Below are formation energy and elastic constant C13 for 12 crystals of three elements. Every value is a calculated result. The calculations used PBEsol and were run in VASP.

```
crystal   structure  formation energy (eV/atom)  C13 (GPa)
InNiAg         P3m1                      −0.015         87
Cr4AlGa      P4/nmm                      −0.093        139
LiPd2Bi      P4/mmm                      −0.308         96
Ta2Al3Cu       R-3m                      −0.356         90
NaCu3O2        R-3m                      −0.644         62
Zr2PC        P4/mmm                      −0.933         57
MgNi2O3       P-3m1                      −1.320        141
Ca2MgTe3      P-3m1                      −1.365         29
Ti4CN3       P4/mmm                      −1.713        123
YSc5N6       P4/mmm                      −2.015        100
Mg5ZnO6      P4/mmm                      −2.586        103
LaAlO3         R-3c                      −3.454         97
```

Knowing the formation energy of a crystal in this table says little about its elastic constant C13. Of all crystals in the table, InNiAg has the highest formation energy, with −0.015 eV/atom. LaAlO3 has the lowest, with −3.454 eV/atom. Of the crystals in the table, 4 contain oxygen. Their mean formation energy is −2.001 eV/atom. For the rest the mean is −0.850 eV/atom.